I calculated mean nearest-neighbour distance and density for 10 crystals that contain vanadium with GFN1-xTB, using tblite. The results are collected in the table below. The mean atomic mass is not a result of the calculations. It follows directly from the formula.

| crystal | structure | mean atomic mass (u) | mean nearest-neighbour distance (Å) | density (g/cm³) |
|---|---|---|---|---|
| HfTiV2C2N2 | P4/mmm | 47.5 | 1.950 | 8.39 |
| Ti3V2C2N3 | R3m | 31.2 | 2.028 | 5.95 |
| V3WC4 | P-3m1 | 48.1 | 2.088 | 8.68 |
| V2C | CdI2 type | 38.0 | 2.060 | 5.86 |
| V2CN | R-3m | 32.0 | 2.036 | 6.23 |
| TiVN2 | Pmm2 | 31.7 | 2.064 | 6.06 |
| V2N | P-31m | 38.6 | 1.969 | 6.19 |
| TiVC2 | Imma | 30.7 | 2.070 | 5.63 |
| TiVC2 | R-3m | 30.7 | 2.078 | 5.61 |
| Ti4VCrC4 | C2/m | 34.2 | 2.033 | 5.44 |

The mean atomic mass and the density tend to rise together: a higher mean atomic mass usually comes with a higher density. This does not hold for Ti4VCrC4 and Ti3V2C2N3. Although Ti4VCrC4 has the higher mean atomic mass (34.2 u against 31.2 u), its density of 5.44 g/cm³ is lower than that of Ti3V2C2N3, 5.95 g/cm³.

Although the atoms of Ti4VCrC4 are heavier than those of Ti3V2C2N3, Ti4VCrC4 is the less dense of the two. This follows from the volume per atom, which is 10.5 Å³ for Ti4VCrC4 and 8.7 Å³ for Ti3V2C2N3. Since density is mean atomic mass over that volume, the extra room outweighs the extra mass. Likewise, V2C does not follow the tendency when compared with V2CN. With 38.0 u it has the higher mean atomic mass (against 32.0 u for V2CN), while its density is lower than that of V2CN, at 5.86 g/cm³ versus 6.23 g/cm³. The volume per atom of V2C is 10.8 Å³, that of V2CN is 8.5 Å³. Because density is mean atomic mass divided by this volume, the roomier packing of V2C makes it the less dense crystal, even though its atoms are heavier. I find the highest density for V3WC4 (8.68 g/cm³) and the lowest for Ti4VCrC4 (5.44 g/cm³).